# Calculated distance to the site's neighbours and substitution energy of point defects in crystals that contain oxygen

For 8 point defects in crystals that contain oxygen, the table reports distance to the site's neighbours and substitution energy as obtained from calculations with LDA. These calculations were carried out in SIESTA.

| crystal | crystal structure | defect | mean distance to neighbours (Å) | substitution energy (eV) |
|---|---|---|---|---|
| SnO2 | Cmmm | Sb-doped, +1% biaxial strain in the (110) plane, cell of 24 atoms | 2.067 | 1.45 |
| WO3 | Pmmn | Ta-doped, −1% biaxial strain in the (100) plane, cell of 32 atoms | 1.949 | -0.66 |
| CdSn5O6 | Pmm2 | N-doped, cell of 24 atoms | 2.198 | 3.24 |
| MgWO4 | P2/c | Se-doped, cell of 24 atoms | 2.297 | 5.99 |
| Bi2BrClO2 | P4mm | Cd-doped, cell of 24 atoms | 2.292 | 2.14 |
| Na3ClO | Pm-3m | Br-doped, cell of 40 atoms | 3.131 | 0.19 |
| GeSn3O8 | Immm | Sb-doped, cell of 24 atoms | 2.061 | 1.61 |
| Ba2AlSbO6 | Fm-3m | Zn-doped, cell of 40 atoms | 2.032 | 5.43 |

The distance to the site's neighbours ranges from 1.949 Å for Ta-doped WO3 to 3.131 Å for Br-doped Na3ClO. The table shows no clear relation between the substitution energy and the distance to the site's neighbours.